## Calculated Debye temperature, density, Poisson's ratio and mean nearest-neighbour distance for crystals of space group R-3 that contain oxygen

The table below lists 7 crystals of space group R-3 that contain oxygen with their Debye temperature, density, Poisson's ratio and mean nearest-neighbour distance. All values were calculated with SevenNet-0 in SevenNet.

| crystal | elastic Debye temperature (K) | density (g/cm³) | Poisson's ratio | mean nearest-neighbour distance (Å) |
|---|---|---|---|---|
| Mg2TiSiO6 | 698.9 | 3.73 | 0.3058 | 1.8764 |
| SiPbB2O6 | 477.9 | 5.46 | 0.3110 | 1.5488 |
| VGaO3 | 452.0 | 5.39 | 0.3888 | 1.9541 |
| GePbB2O6 | 431.7 | 5.78 | 0.3141 | 1.5597 |
| SnPbB2O6 | 375.8 | 5.90 | 0.3218 | 1.5769 |
| SiSnPb2O6 | 367.3 | 9.08 | 0.3540 | 2.0293 |
| TaSn2BiO6 | 240.0 | 7.85 | 0.3494 | 2.1273 |

Of all crystals here, TaSn2BiO6 comes out with the lowest Debye temperature, 240.0 K. At the other end is Mg2TiSiO6, with 698.9 K. On the whole, a higher Debye temperature tends to come with a lower density. This does not hold for SiPbB2O6 and VGaO3. The Debye temperature of SiPbB2O6 is higher (477.9 K against 452.0 K), but its density of 5.46 g/cm³ is higher than the 5.39 g/cm³ of VGaO3. Splitting the table helps here: the 3 crystals that contain tin have an average Debye temperature of 327.7 K, the other crystals one of 515.1 K. The Debye temperature decreases step by step through the series SiPbB2O6 477.9 K, GePbB2O6 431.7 K, SnPbB2O6 375.8 K.